# Substitution energy, distance to the site's neighbours and change in volume per atom across point defects in crystals that contain nitrogen

We collect here the substitution energy, distance to the site's neighbours and change in volume per atom of 7 point defects in crystals that contain nitrogen. MACE-MPA-0 calculations in MACE provide every value.

```
crystal,crystal structure,defect,substitution energy (eV),mean distance to neighbours (Å),change in volume (%)
BN,wurtzite,"Al-doped, cell of 48 atoms",2.6,1.7589,2.983
Ge2SiN4,R3m,"Ga-doped, cell of 28 atoms",1.9,2.0499,1.605
AlCuSi2N4,I-4,"Zn-doped, cell of 32 atoms",2.0,2.0305,0.953
Hf4C3N,Pm-3m,"B-doped, cell of 32 atoms",1.5,2.3443,0.877
HfN,rock salt,"O-doped, cell of 32 atoms",-1.2,2.3651,0.382
Zr4Ti4N5,P-4m2,"V-doped, cell of 26 atoms",1.0,2.1729,-0.459
Y2ScInN4,P2/m,"Hf-doped, cell of 32 atoms",-0.2,2.2766,-1.032
```

The substitution energy and the distance to the site's neighbours mostly move in opposite directions in this table. One exception involves B-doped Hf4C3N and V-doped Zr4Ti4N5. Although B-doped Hf4C3N has the higher substitution energy, with 1.5 eV against 1.0 eV, its distance to the site's neighbours of 2.3443 Å is larger than that of V-doped Zr4Ti4N5, 2.1729 Å. O-doped HfN has the largest distance to the site's neighbours in the table, 2.3651 Å, and Al-doped BN the smallest, 1.7589 Å.

All defects here are neutral. Their energies assume that atoms are exchanged with the pure elements.